## Crystals of space group Cmcm, calculated volume per atom, density and formation energy

Listed are 7 crystals of space group Cmcm with their volume per atom, density and formation energy, all computed at the r2SCAN level in VASP.

\begin{tabular}{lrrr}
\hline
crystal & volume per atom (Å³) & density (g/cm³) & formation energy (eV/atom) \\
\hline
Hf3CN2 & 11.8 & 13.498 & -1.7842 \\
ThGa4Co & 17.6 & 8.947 & -0.4808 \\
CsRbPt3S4 & 26.5 & 6.482 & -0.8803 \\
CrSbO4 & 12.2 & 5.389 & -1.6959 \\
CaTeO4 & 15.3 & 4.192 & -1.8413 \\
K2AgP & 28.1 & 3.206 & -0.4460 \\
CsKCl2 & 35.9 & 2.812 & -2.1872 \\
\hline
\end{tabular}

- Crystals with a larger volume per atom mostly have a lower density.
- Against this, ThGa4Co has a larger volume per atom than CrSbO4 (17.6 Å³ against 12.2 Å³) but a higher density (8.947 g/cm³ against 5.389 g/cm³).
- Likewise, the volume per atom of CsRbPt3S4 is larger than that of CaTeO4 (26.5 Å³ against 15.3 Å³), while its density is higher (6.482 g/cm³ against 4.192 g/cm³).
- Heavier atoms make CsRbPt3S4 the denser crystal: its mean atomic mass is 103.54 u, compared with 38.61 u for CaTeO4. This more than offsets its larger volume per atom.
- The volume per atom is largest for CsKCl2 and smallest for Hf3CN2, at 35.9 Å³ and 11.8 Å³.